Table of sheets that contain niobium with their density of states near the Fermi level and mean nearest-neighbour distance

I calculated the density of states near the Fermi level and mean nearest-neighbour distance for 8 sheets that contain niobium with PBE, using GPAW, and put the results in the table below.

| crystal | DOS within 0.2 eV of the Fermi level (states/eV per atom) | mean nearest-neighbour distance (Å) |
|---|---|---|
| TaNb2O6 | 0.176 | 2.010 |
| TaNb2S6 | 0.505 | 2.458 |
| NbWTe2S2 | 0.613 | 2.537 |
| TaNb2Se6 | 0.643 | 2.587 |
| NbWTe4 | 0.667 | 2.752 |
| TaNb2Te6 | 0.671 | 2.787 |
| Nb2Te3Se | 0.767 | 2.706 |
| Nb2TeSe3 | 0.870 | 2.638 |

At the top end for density of states near the Fermi level is Nb2TeSe3 with 0.870 states/eV per atom. At the bottom is TaNb2O6 with 0.176 states/eV per atom. Broadly, the crystals with a higher density of states near the Fermi level are the ones with a larger mean nearest-neighbour distance, though there are exceptions.

One exception is Nb2TeSe3 compared with NbWTe4: the density of states near the Fermi level of Nb2TeSe3 is higher (0.870 states/eV per atom against 0.667 states/eV per atom), but its mean nearest-neighbour distance is smaller, at 2.638 Å against 2.752 Å. The mean density of states near the Fermi level is 0.718 states/eV per atom among the 5 crystals that contain tellurium and 0.441 states/eV per atom among the remaining ones.